### Ionisation energy and minimum direct gap of sheets that contain selenium

We calculated the ionisation energy and minimum direct gap of 11 sheets that contain selenium with optB88-vdW, running the calculations in CP2K 2026.2. The table gathers the results.

| crystal | form | ionisation energy (eV) | minimum direct gap (eV) |
|---|---|---|---|
| SbAsTe2Se | single layer | 5.16 | 0.93 |
| WSe2 | single layer | 5.29 | 1.52 |
| PtSeS | 4 layers | 5.55 | 0.83 |
| Sb2Se3 | turned 180°, Se over Se | 5.58 | 0.61 |
| Zr2HfTiSe8 | single layer | 5.66 | 0.19 |
| ZrSe2 | single layer | 5.83 | 1.14 |
| HfSe2 | 4 layers | 5.84 | 1.47 |
| ZrHfSe2S2 | single layer | 6.06 | 0.78 |
| GaSe | single layer | 6.06 | 1.83 |
| ZrSnSe2S2 | single layer | 6.11 | 0.37 |
| InSe | single layer | 6.21 | 1.49 |

The minimum direct gap and the ionisation energy do not follow each other in any clear way across these crystals.